On the mean nearest-neighbour distance, density and transverse speed of sound of crystals that contain sulfur

This table collects calculated values of mean nearest-neighbour distance, density and transverse speed of sound for 6 crystals that contain sulfur. The calculations used SG4 as implemented in VASP. Unlike the other columns, the mean atomic mass requires no calculation beyond the formula.

| crystal | structure | mean nearest-neighbour distance (Å) | density (g/cm³) | mean atomic mass (u) | transverse speed of sound (km/s) |
|---|---|---|---|---|---|
| Hg2SeS | P-4m2 | 2.58 | 7.82 | 128.05 | 1.3 |
| HgS | zinc blende | 2.55 | 7.58 | 116.33 | 1.4 |
| Ba2HfSe2S2 | I4/mmm | 2.72 | 5.78 | 96.46 | 2.3 |
| Ga2TeSeS | Cc | 2.38 | 4.76 | 75.62 | 1.9 |
| Ga2TeS2 | I4_1md | 2.34 | 4.41 | 66.23 | 2.1 |
| Ga3CuP2S2 | P-4m2 | 2.31 | 4.33 | 49.85 | 3.1 |

- At 3.1 km/s, the transverse speed of sound of Ga3CuP2S2 is the highest in the table. At the other end stands Hg2SeS, with 1.3 km/s.
- The transverse speed of sound mostly falls as the density rises.
- Ba2HfSe2S2 and Ga2TeSeS form an exception. The density of Ba2HfSe2S2 (5.78 g/cm³) is higher than that of Ga2TeSeS (4.76 g/cm³). Even so, the transverse speed of sound of Ba2HfSe2S2 (2.3 km/s) is higher than that of Ga2TeSeS (1.9 km/s).
- For the 3 crystals that contain gallium, the mean transverse speed of sound is 2.4 km/s. It is 1.7 km/s for all other crystals.